### Computed maximum atomic spin moment and formation energy for crystals of four elements

The data set covers 15 crystals of four elements. For each of them it gives the maximum atomic spin moment and formation energy, calculated with PBE+U using VASP.

| crystal | max. spin moment of an atom (μB) | formation energy (eV/atom) |
|---|---|---|
| SrLa3VO8 (Cmcm) | 0.0 | −3.505 |
| CsYCoF6 (P2_1/m) | 2.8 | −3.442 |
| Ba4Zr3MnO12 (P4/mmm) | 3.6 | −3.397 |
| Li4Ti3V2O12 (P-3) | 1.0 | −2.901 |
| RbIn2FeF10 (Pmma) | 4.4 | −2.836 |
| Ba2Cr2SiO7 (P2_1) | 3.0 | −2.788 |
| RbTa2CoO7 (Pmma) | 1.9 | −2.717 |
| Ba2CoWO6 (Fm-3m) | 2.8 | −2.624 |
| VCoOF5 (P3_1) | 2.8 | −2.604 |
| Ca2Cr2GeO7 (P-42_1m) | 2.8 | −2.457 |
| RbVNiO4 (Pnma) | 1.8 | −2.014 |
| CrCo4SbO8 (C2/m) | 2.9 | −1.694 |
| VHgSbO4 (P4_322) | 0.0 | −1.606 |
| Mn3NiAg2O8 (P6_3mc) | 3.4 | −1.305 |
| Gd3Mg8Zn6Cu (P-62m) | 7.0 | −0.152 |

Of all entries, Gd3Mg8Zn6Cu has the highest formation energy (−0.152 eV/atom) and SrLa3VO8 the lowest (−3.505 eV/atom). Sorting the entries by formation energy does not put them in any recognisable order of maximum atomic spin moment.